How crystals of space group Fm-3m compare in maximum zone-centre phonon frequency without LO shift, formation energy and minimum optical phonon frequency

VASP calculations at the PBEsol level supplied the maximum zone-centre phonon frequency without LO shift, formation energy and minimum optical phonon frequency of the 16 crystals of space group Fm-3m collected here.

```
crystal     max. phonon at Γ, no LO shift (cm⁻¹)  formation energy (eV/atom)  min. optical phonon at Γ (cm⁻¹)
Cs2SnI6                                      157                      −1.129                            10.16
Cs2TeBr6                                     193                      −1.258                            28.57
TaNb3                                        211                      −0.003                           144.71
Cs2ZrBr6                                     225                      −1.833                            28.40
ScTaPb2Se6                                   286                      −0.561                          −124.94
LiAg7                                        291                      −0.068                            66.46
Li3Pb                                        345                      −0.352                           200.60
V3Si                                         377                      −0.349                           181.16
Li3Ge                                        399                      −0.342                           226.81
Ba2HfTiS6                                    452                      −1.773                          −105.26
SnF3                                         530                      −2.417                           −36.35
Tl2SnF6                                      539                      −2.204                           −49.78
Ba2TiSiO6                                    713                      −3.041                           151.16
Sr2SnPbO6                                    769                      −1.995                          −207.05
Sr2TaAlO6                                    859                      −3.202                           −44.84
Ca2NiWO6                                     887                      −2.313                          −220.87
```

No other crystal in the table reaches the formation energy of TaNb3, −0.003 eV/atom, and none falls below that of Sr2TaAlO6, −3.202 eV/atom. As a rule, though not without exceptions, the formation energy is lower where the maximum zone-centre phonon frequency without LO shift is higher. LiAg7 and Cs2SnI6 do not fit the pattern. The maximum zone-centre phonon frequency without LO shift of LiAg7, 291 cm⁻¹, is higher than that of Cs2SnI6, 157 cm⁻¹, but its formation energy is higher: −0.068 eV/atom versus −1.129 eV/atom. The same holds for Li3Ge compared with Cs2TeBr6. Although Li3Ge has a higher maximum zone-centre phonon frequency without LO shift (399 cm⁻¹ versus 193 cm⁻¹), its formation energy of −0.342 eV/atom is higher than the value of −1.258 eV/atom for Cs2TeBr6. A mean formation energy of −2.638 eV/atom for the 4 crystals that contain oxygen stands against −1.024 eV/atom for all the others. Where the table lists a frequency below zero, the frequency is in fact imaginary. The structure in this form is therefore not stable.